**Values of shear modulus and c-axis Drude plasma energy for crystals of space group P4/mmm**

Below are 9 crystals of space group P4/mmm. Their shear modulus and c-axis Drude plasma energy come from calculations with PBEsol, run in VASP.

```
crystal,shear modulus (GPa),c-axis Drude plasma energy (eV)
AgAu,35,8.3
Ti2CuW,60,4.6
Nb3AlCu2,68,2.4
CaCuO2,70,0.6
TaNbW2,84,8.2
TaNb2Mo3,92,7.6
HfTiPC,121,5.7
TiTaB2,136,6.3
TaCoRu2,138,6.5
```

AgAu has the highest c-axis Drude plasma energy in the table, 8.3 eV. At the other end, CaCuO2 has the lowest c-axis Drude plasma energy, 0.6 eV. Put the shear modulus column next to the c-axis Drude plasma energy column and no pattern appears. In this set there is no clear link between them. The 3 crystals that contain copper have a mean c-axis Drude plasma energy of 2.5 eV. For the rest, the mean is 7.1 eV.